Density of states near the Fermi level and work function calculated for films that contain hafnium

For 8 films that contain hafnium, the density of states near the Fermi level and work function were obtained from LDA calculations carried out in GPAW 26.7.0, and the results are compiled below. The crystal structures had been relaxed beforehand with PBEsol.

```
crystal          crystal structure                     film  DOS within 0.2 eV of the Fermi level (states/eV per atom)  work function (eV)
HfGe2(100)                       –   8 Å, Ge at the surface                                                      0.700               4.753
HfSnSe4(001)                I4_1/a                   13.7 Å                                                      0.256               5.949
HfGeTe(100)                      –  10 Å, Ge at the surface                                                      0.332               4.608
HfTiSi2(100)                     –   7 Å, Ti at the surface                                                      0.605               4.049
Hf2TiTaSi4(100)                  –   7 Å, Ta at the surface                                                      0.629               4.207
Hf2Ge3Pb(100)                    –   8 Å, Pb at the surface                                                      0.591               4.476
HfTi4N5(001)                  Immm                    7.6 Å                                                      0.527               3.400
HfC(110)                 rock salt                   13.0 Å                                                      0.319               3.925
```

For the crystals considered here, density of states near the Fermi level and work function vary largely independently of each other. Among the crystals listed, HfGe2(100) exhibits the highest density of states near the Fermi level, at 0.700 states/eV per atom, while HfSnSe4(001) exhibits the lowest, at 0.256 states/eV per atom. A mean density of states near the Fermi level of 0.587 states/eV per atom is found for the 3 crystals that contain titanium, and of 0.440 states/eV per atom for the others.